This table collects the calculated lattice parameter a and Grüneisen parameter of 15 crystals of space group I4/mmm that contain palladium. All values come from PBEsol calculations carried out in VASP 6.6.1.

```
crystal,a (Å),Grüneisen parameter at 300 K
CaPd2Ge2,4.2544,2.08
ZrPd2,3.4158,2.16
LuPd2Si2,4.0474,2.01
InPd3,4.0912,2.40
CaPd2P2,4.1169,2.22
TlPd3,4.1389,2.54
CaPd2Si2,4.1680,1.86
BaPd2P2,4.3217,2.87
YPd2Si2,4.0945,1.96
CaPd2As2,4.2812,2.27
NbPd3,3.8766,2.28
SrPd2Si2,4.2671,1.94
BePd2,2.7425,2.03
HfPd2,3.3808,2.17
SrPd2P2,4.2044,2.37
```

In this table the Grüneisen parameter and the lattice parameter a show no clear relation.